## Table of density of states near the Fermi level, maximum shift of a host atom, defect formation energy and outward shift of the neighbours for point defects in crystals that contain nitrogen

The data cover 15 point defects in crystals that contain nitrogen. For each one the table gives the density of states near the Fermi level, maximum shift of a host atom, defect formation energy and outward shift of the neighbours. We calculated them with PBEsol, using VASP.

| crystal | crystal structure | defect | DOS within 0.4 eV of the Fermi level (states/eV per atom) | max. shift of a host atom (Å) | defect formation energy (eV) | mean outward shift of neighbours (Å) |
|---|---|---|---|---|---|---|
| Nb2CN | P3m1 | N-on-C antisite, cell of 36 atoms | 0.599 | 0.068 | −2.1 | −0.03 |
| ZrMoN2 | P-6m2 | Mo vacancy, −0.5% biaxial strain in the (0001) plane, cell of 35 atoms | 0.461 | 0.147 | 0.7 | 0.13 |
| W2MoN3 | P-6m2 | N vacancy (next to 3 Mo and 3 W), cell of 23 atoms | 0.448 | 0.103 | 0.5 | −0.02 |
| HfTiN2 | P4/mmm | Ti vacancy, cell of 31 atoms | 0.386 | 0.095 | 2.9 | 0.09 |
| HfTi2N3 | I4/mmm | Hf-on-Ti antisite, cell of 30 atoms | 0.370 | 0.038 | 0.0 | 0.03 |
| Hf2Ti2CN3 | R3m | Hf vacancy (next to 6 N), cell of 31 atoms | 0.296 | 0.082 | 3.6 | 0.08 |
| TaNbN2 | Pmm2 | Nb vacancy (site 1 of 2), cell of 23 atoms | 0.292 | 0.110 | 4.1 | 0.08 |
| ZrTiCN | P4/mmm | N vacancy, cell of 31 atoms | 0.288 | 0.171 | 2.6 | 0.13 |
| HfTiCN | P4/mmm | N-on-C antisite, −1% biaxial strain in the (001) plane, cell of 32 atoms | 0.285 | 0.030 | −1.8 | 0.02 |
| Ta2Mo2CN3 | P3m1 | Mo vacancy (next to 6 N), cell of 31 atoms | 0.280 | 0.141 | 2.0 | 0.02 |
| ZrHf2CN2 | P3m1 | Hf-on-Zr antisite, cell of 24 atoms | 0.279 | 0.028 | −0.1 | −0.02 |
| ZrN | NiAs type | Zr vacancy, +1.5% biaxial strain in the (0001) plane, cell of 35 atoms | 0.273 | 0.124 | 4.8 | 0.12 |
| HfTi2CN2 | P-3m1 | Hf vacancy, cell of 23 atoms | 0.218 | 0.084 | 3.8 | 0.08 |
| In4CN3 | Pm-3m | C vacancy, cell of 31 atoms | 0.149 | 0.112 | −2.9 | 0.11 |
| AlGaAsN | P3m1 | Al-on-Ga antisite, cell of 36 atoms | 0.111 | 0.037 | −0.6 | −0.01 |

In most cases, the outward shift of the neighbours is larger where the maximum shift of a host atom is larger. This is a tendency, not a rule. Compare the Mo vacancy in Ta2Mo2CN3 and the Ti vacancy in HfTiN2. The Mo vacancy in Ta2Mo2CN3 has the larger maximum shift of a host atom, 0.141 Å against 0.095 Å. But its outward shift of the neighbours is smaller, 0.02 Å against 0.09 Å.

Defect energies refer to neutral defects. Any atom added or removed comes from or goes to its pure element.